**Calculated density and volume per atom of crystals of space group Immm**

Here we look at 6 crystals of space group Immm. For each one, SevenNet-0 calculations in SevenNet gave the density and volume per atom shown in the table.

```
crystal,density (g/cm³),volume per atom (Å³)
CrB4,4.2,7.44
Cr2MoB12,4.7,7.84
YSc2B2N5,4.2,10.71
Mg2CdO3,5.2,11.08
HfVSn2O8,6.8,12.10
Zr2HfC3,8.5,12.97
```

There is a clear tendency in the table. Crystals whose volume per atom is larger usually have a density that is higher. One pair that goes against it is YSc2B2N5 (volume per atom 10.71 Å³, density 4.2 g/cm³) and Cr2MoB12 (volume per atom 7.84 Å³, density 4.7 g/cm³). YSc2B2N5 has the larger volume per atom, yet its density is lower. To find a density, divide the mean atomic mass in u by the volume per atom in Å³, then multiply by 1.6605. The result is in g/cm³. The largest volume per atom in the table belongs to Zr2HfC3 (12.97 Å³), the smallest to CrB4 (7.44 Å³). The 3 crystals that contain boron have a mean volume per atom of 8.66 Å³, the others one of 12.05 Å³.